Comparing mean nearest-neighbour distance and density in crystals of space group P3m1

The table below collects the mean nearest-neighbour distance and density for 13 crystals of space group P3m1, computed with PBEsol in VASP 6.6.1.

\begin{tabular}{lrr}
\hline
crystal & mean nearest-neighbour distance (Å) & density (g/cm³) \\
\hline
Ni2Ag7Sn3 & 2.75 & 9.62 \\
InNi2AgSb & 2.59 & 9.19 \\
Ta3NbNi8 & 2.47 & 12.27 \\
Co9Cu5 & 2.43 & 9.40 \\
SiGe3 & 2.42 & 4.65 \\
SiGe3Sn3C & 2.41 & 5.41 \\
MgCu2SeS2 & 2.28 & 4.14 \\
TaSi7Ge4C4 & 2.15 & 5.07 \\
Ti2Mo2CN3 & 2.14 & 7.22 \\
Cr2Mo4CN5 & 2.10 & 8.53 \\
Al2AsN & 2.05 & 3.73 \\
ScInB2N4 & 1.70 & 4.83 \\
SiC3 & 1.64 & 3.30 \\
\hline
\end{tabular}

Most of the time, the crystal with the larger mean nearest-neighbour distance is also the one with the higher density. One exception is SiGe3 against Cr2Mo4CN5: SiGe3 has the larger mean nearest-neighbour distance (2.42 Å against 2.10 Å), yet its density is lower, 4.65 g/cm³ against 8.53 g/cm³.